For this part of the report, 19 crystals that contain silicon were calculated with rev-vdW-DF2 in VASP, and their formation energy, mean nearest-neighbour distance and density of states near the Fermi level are given in the table. The mean atomic mass was not calculated in the runs. It was worked out from the chemical formula.

| crystal | structure | formation energy (eV/atom) | mean atomic mass (u) | mean nearest-neighbour distance (Å) | DOS within 0.2 eV of the Fermi level (states/eV per atom) |
|---|---|---|---|---|---|
| Ga2CuSiO6 | P-6m2 | −1.756 | 33 | 1.816 | 0.232 |
| Pd2Si | P6_3/mmc | −0.494 | 80 | 2.542 | 0.475 |
| HfV3Si4 | Pm | −0.440 | 55 | 2.459 | 0.766 |
| TaNb2PdSi4 | Pm | −0.362 | 73 | 2.563 | 0.434 |
| SiPbSe3 | R3m | −0.253 | 94 | 2.634 | 0.238 |
| W3Si5Ge | Cm | −0.241 | 85 | 2.612 | 0.107 |
| Zr2Si3GeC4 | R3m | −0.056 | 39 | 2.013 | 0.192 |
| NiSiP2Se6 | C2 | −0.053 | 62 | 2.313 | 0.508 |
| CdSiGe2Te5 | P3m1 | −0.039 | 103 | 2.884 | 0.604 |
| HfSi3SnC3 | R3m | −0.007 | 52 | 2.046 | 0.301 |
| Si4GeC3 | P3m1 | 0.031 | 28 | 1.957 | 0.220 |
| TaSi4Ge2C3 | P3m1 | 0.102 | 47 | 2.099 | 0.374 |
| Si6O | P-31m | 0.291 | 26 | 2.272 | 0.351 |
| InAgSi | I4mm | 0.300 | 84 | 2.872 | 0.433 |
| BeSiP2 | P-6m2 | 0.385 | 25 | 2.182 | 0.457 |
| SiSn6C3 | R3m | 0.422 | 78 | 2.249 | 0.402 |
| Si2GeC2 | Imm2 | 0.576 | 31 | 1.929 | 0.176 |
| SiPb3C2 | P3m1 | 0.791 | 112 | 2.264 | 0.311 |
| Si3SnC6 | R3m | 0.879 | 28 | 1.805 | 0.209 |

- I found that a larger mean nearest-neighbour distance usually went together with a higher mean atomic mass.
- This did not hold for TaNb2PdSi4 and SiPb3C2. The mean nearest-neighbour distance of TaNb2PdSi4 was larger, 2.563 Å against 2.264 Å, yet its mean atomic mass was lower, 73 u against 112 u.
- Si6O and SiPb3C2 had almost the same mean nearest-neighbour distance (2.272 Å and 2.264 Å), but their mean atomic mass differed clearly, at 26 u and 112 u.